# Calculated density and mean nearest-neighbour distance for crystals of space group Pmmn

I ran PET-OMAD-S calculations in UPET 0.3.1 for 12 crystals of space group Pmmn, and the table collects the resulting density and mean nearest-neighbour distance. Keep in mind that the average atomic mass is simply worked out from the formula and involves no calculation of the crystal.

```
crystal    density (g/cm³)  mean atomic mass (u)  mean nearest-neighbour distance (Å)
V2O5                   3.4                 25.98                                 1.69
TiAl2                  3.5                 33.94                                 2.79
ScAlN2                 4.2                 24.99                                 2.07
Cs3AuGe4               5.2                110.78                                 2.94
MgPbS2                 5.7                 73.91                                 2.65
Mg2CdWTe6              5.8                111.05                                 2.76
AlNi                   6.0                 42.84                                 2.46
Al2RuN3                6.3                 32.84                                 2.01
Ta2O5                  7.6                 63.13                                 1.93
ZrHfSi2                7.8                 81.47                                 2.71
Cu2AuSn               11.9                110.69                                 2.67
PdRh                  12.4                104.66                                 2.65
```

- Of all the entries, Cs3AuGe4 comes out with the largest mean nearest-neighbour distance (2.94 Å) and V2O5 with the smallest (1.69 Å).
- On the whole, the mean atomic mass rises along with the mean nearest-neighbour distance: where the mean nearest-neighbour distance is larger, the mean atomic mass is usually higher too.
- An example that does not fit is TiAl2 against PdRh: 2.79 Å against 2.65 Å in mean nearest-neighbour distance, but 33.94 u against 104.66 u in mean atomic mass, so the mean atomic mass of TiAl2 is lower.
- Compare MgPbS2 with Cu2AuSn: the mean nearest-neighbour distance is 2.65 Å versus 2.67 Å, nearly equal, but the mean atomic mass is 73.91 u versus 110.69 u.